## Crystals of three elements: effective electron mass, bulk modulus and shear modulus

With PBEsol in GPAW, we calculate the effective electron mass, bulk modulus and shear modulus of 8 crystals of three elements and list them below.

```json
[
  {"crystal": "Si3SnC4 (Pmm2)", "electron mass (mₑ)": 0.289, "bulk modulus (GPa)": 196.68, "shear modulus (GPa)": 150},
  {"crystal": "Ca3CdO4 (Pm-3m)", "electron mass (mₑ)": 0.236, "bulk modulus (GPa)": 121.27, "shear modulus (GPa)": 73},
  {"crystal": "MgZnSe2 (R-3m)", "electron mass (mₑ)": 0.216, "bulk modulus (GPa)": 73.38, "shear modulus (GPa)": 37},
  {"crystal": "LiGaS2 (Pmn2_1)", "electron mass (mₑ)": 0.300, "bulk modulus (GPa)": 42.55, "shear modulus (GPa)": 18},
  {"crystal": "SrLiAs (P-6m2)", "electron mass (mₑ)": 0.767, "bulk modulus (GPa)": 40.88, "shear modulus (GPa)": 28},
  {"crystal": "NaLiH2 (P4/mmm)", "electron mass (mₑ)": 0.444, "bulk modulus (GPa)": 29.96, "shear modulus (GPa)": 28},
  {"crystal": "Cs3AgCl4 (Pm-3m)", "electron mass (mₑ)": 0.425, "bulk modulus (GPa)": 18.49, "shear modulus (GPa)": 7},
  {"crystal": "RbKS3 (Cmc2_1)", "electron mass (mₑ)": 0.597, "bulk modulus (GPa)": 17.88, "shear modulus (GPa)": 10}
]
```

Of all entries, SrLiAs shows the largest effective electron mass (0.767 mₑ), while MgZnSe2 shows the smallest effective electron mass (0.216 mₑ). On the whole, the crystals with the larger effective electron mass have the lower bulk modulus.

Si3SnC4 and MgZnSe2 break the tendency. The effective electron mass is larger for Si3SnC4 (0.289 mₑ, against 0.216 mₑ), while the bulk modulus is higher for Si3SnC4 (196.68 GPa, against 73.38 GPa). The trend fails for SrLiAs and Cs3AgCl4 too. Here SrLiAs carries the larger effective electron mass (0.767 mₑ against 0.425 mₑ), while the bulk modulus of SrLiAs, 40.88 GPa, is higher than the 18.49 GPa of Cs3AgCl4.